Calculated formation energy and longitudinal speed of sound of crystals that contain aluminium

Each row is one of 10 crystals that contain aluminium. The columns give the formation energy and longitudinal speed of sound. These were calculated in MACE 0.3.16 with MACE-MPA-0.

```
crystal        structure  formation energy (eV/atom)  longitudinal speed of sound (km/s)
Al2Co2Cu            P3m1                     -0.1747                                5.69
Nb6AlIn             Pm-3                     -0.1061                                5.12
ScAl4Ga2InO12         P1                     -2.7193                                7.54
AlNi2Si           P4/mmm                     -0.5116                                6.20
Al2GaIn2As2P3         Pm                     -0.3747                                5.34
ZnAlSbSe             R3m                     -0.4107                                4.17
Ti3AlC2         P6_3/mmc                     -0.8178                                8.11
Al2CoRu             I4mm                     -0.6384                                7.04
Al3B3Sb2PN3         P31m                     -0.4077                                5.93
TaNb3Al4O16         Immm                     -2.9092                                7.93
```

Crystals with a higher longitudinal speed of sound mostly have a lower formation energy. One exception is Al2Co2Cu. It has a higher longitudinal speed of sound than ZnAlSbSe (5.69 km/s against 4.17 km/s), but a higher formation energy (-0.1747 eV/atom against -0.4107 eV/atom). The formation energy is highest for Nb6AlIn (-0.1061 eV/atom) and lowest for TaNb3Al4O16 (-2.9092 eV/atom).